## Calculated elastic constant C44, longitudinal speed of sound, elastic constant C11 and mean nearest-neighbour distance of crystals of space group I4/mmm

Below are 17 crystals of space group I4/mmm with their elastic constant C44, longitudinal speed of sound, elastic constant C11 and mean nearest-neighbour distance. All values were calculated with PBEsol using the unnamed code.

| crystal | C44 (GPa) | longitudinal speed of sound (km/s) | C11 (GPa) | mean nearest-neighbour distance (Å) |
|---|---|---|---|---|
| CsAuO | 5.5 | 2.32 | 46 | 2.3397 |
| SrCaSb | 22.4 | 4.07 | 62 | 3.3083 |
| Cd5Te4Se | 18.4 | 3.49 | 87 | 2.8989 |
| Ba3Sc2O6 | 42.7 | 5.50 | 159 | 2.1951 |
| CuPdSn | 44.1 | 4.34 | 163 | 2.6368 |
| Sr2AlO4 | 54.7 | 6.38 | 204 | 2.0755 |
| Nb4Sn3 | 80.0 | 5.26 | 226 | 2.9078 |
| TiH2 | 21.1 | 6.84 | 235 | 1.8955 |
| Cu2AgPt | 101.6 | 4.38 | 259 | 2.6218 |
| VCo2Si2 | 61.9 | 7.11 | 289 | 2.2960 |
| V8Cr | 16.8 | 6.17 | 318 | 2.5246 |
| TaPd3 | 128.6 | 5.18 | 322 | 2.7391 |
| WGe2 | 153.7 | 5.62 | 343 | 2.6753 |
| MnFe2Pt5 | 125.0 | 4.63 | 387 | 2.7032 |
| W3Si4 | 223.1 | 6.58 | 412 | 2.5725 |
| Hf2Nb2C3 | 130.0 | 6.32 | 447 | 2.2036 |
| Zr4CN3 | 141.6 | 8.23 | 569 | 2.2803 |

The elastic constant C11 ranges from 46 GPa for CsAuO up to 569 GPa for Zr4CN3. Crystals with a higher elastic constant C11 tend to have a higher elastic constant C44 as well. Compare V8Cr with CuPdSn. Although the elastic constant C11 of V8Cr is higher (318 GPa against 163 GPa), its elastic constant C44 is lower, at 16.8 GPa against 44.1 GPa. The elastic constant C11 hardly tells V8Cr and TaPd3 apart (318 GPa against 322 GPa). The elastic constant C44 does, with 16.8 GPa against 128.6 GPa.